Crystals that contain carbon: mean nearest-neighbour distance, density and formation energy

Here are mean nearest-neighbour distance, density and formation energy for 11 crystals that contain carbon. None of these are measured. They were calculated with PBE in GPAW 26.7.0.

| crystal | structure | mean nearest-neighbour distance (Å) | density (g/cm³) | formation energy (eV/atom) |
|---|---|---|---|---|
| Ta5VC6 | P-3m1 | 2.209 | 13.06 | -0.6092 |
| Hf7NbC4 | R3m | 2.235 | 11.77 | -0.6836 |
| HfCrCN | R3m | 2.159 | 9.98 | -0.7262 |
| LuNi2B2C | I4/mmm | 1.849 | 8.51 | -0.5116 |
| AlTlCO | P6_3mc | 2.019 | 7.82 | -0.1477 |
| Si2Ge3Sn2C | Fmm2 | 2.224 | 4.98 | 0.2573 |
| Si2GeC3 | P3m1 | 1.911 | 4.10 | -0.0208 |
| SiC | Iba2 | 1.753 | 3.28 | 0.4306 |
| Si3C5 | P3m1 | 1.774 | 3.15 | 0.2422 |
| Si7C | P-43m | 2.142 | 2.46 | 0.1766 |
| Si11C | Pmm2 | 2.217 | 2.39 | 0.1084 |

As a rule, a higher density comes with a lower formation energy. The rule is not strict. The tendency does not hold for Si2Ge3Sn2C and Si11C. The density is 4.98 g/cm³ for Si2Ge3Sn2C and 2.39 g/cm³ for Si11C. The formation energy is 0.2573 eV/atom for Si2Ge3Sn2C and 0.1084 eV/atom for Si11C, so higher for Si2Ge3Sn2C. A further exception is Ta5VC6 compared with HfCrCN. Ta5VC6 has a higher density (13.06 g/cm³ vs. 9.98 g/cm³), but its formation energy is higher (-0.6092 eV/atom vs. -0.7262 eV/atom). Consider the 6 crystals that contain silicon. On average their formation energy is 0.1991 eV/atom. The remaining crystals average -0.5357 eV/atom. SiC has the highest formation energy, at 0.4306 eV/atom. HfCrCN has the lowest, at -0.7262 eV/atom.